**Calculated maximum atomic spin moment and gap between filled and empty levels for point defects in crystals that contain titanium**

The table lists the maximum atomic spin moment and gap between filled and empty levels of 18 point defects in crystals that contain titanium, calculated with r2SCAN in the unnamed plane-wave code.

```
crystal    crystal structure                                             defect  max. spin moment of an atom (μB)  gap between filled and empty levels (eV)
TiSiC2                   R3m                         In-doped, cell of 28 atoms                             0.091                                     0.000
SrLiTiH6               F-43m                         Zn-doped, cell of 36 atoms                             0.673                                     0.000
CaTiGeO5                C2/c                         In-doped, cell of 32 atoms                             0.283                                     0.000
Ti2FeCuO6                 R3                         Ga-doped, cell of 40 atoms                             3.844                                     0.000
Ti3Ga               P6_3/mmc                       Ga vacancy, cell of 23 atoms                             0.536                                     0.000
TiPBr                      –                Br vacancy, sheet, cell of 35 atoms                             0.089                                     0.000
NaTi2BiO6                 R3  Na-on-Ti antisite (6-fold site), cell of 30 atoms                             0.309                                     0.026
ZrTiO4                  C2/m                         Nb-doped, cell of 36 atoms                             0.242                                     0.032
ZrTiPb2O6               P4mm        middle pair of Cl dopants, cell of 30 atoms                             0.641                                     0.059
MgTiO3                     –         Mg-on-Ti antisite, sheet, cell of 30 atoms                             0.304                                     0.064
HfTiO4                Pmc2_1                  Hf interstitial, cell of 25 atoms                             0.400                                     0.336
PbTiO3                  P4mm                         Ge-doped, cell of 30 atoms                             0.493                                     0.467
SrTiO3                I4/mcm                         Si-doped, cell of 40 atoms                             0.645                                     0.714
Sr3Ti2O7              I4/mmm                          P-doped, cell of 48 atoms                             0.448                                     0.803
TiBi2O5               Cmc2_1                          P-doped, cell of 32 atoms                             0.453                                     0.836
ZrHfTi2O8               Cmm2                                            12.5% V                             0.805                                     0.869
HfTiPb2O6               P4mm                         Ga-doped, cell of 30 atoms                             0.151                                     1.251
Y2Ti2O7                Fd-3m                          N-doped, cell of 44 atoms                             0.588                                     1.255
```

The maximum atomic spin moment ranges from 0.089 μB for the Br vacancy in TiPBr to 3.844 μB for Ga-doped Ti2FeCuO6. In this table, the gap between filled and empty levels and the maximum atomic spin moment show no clear relation.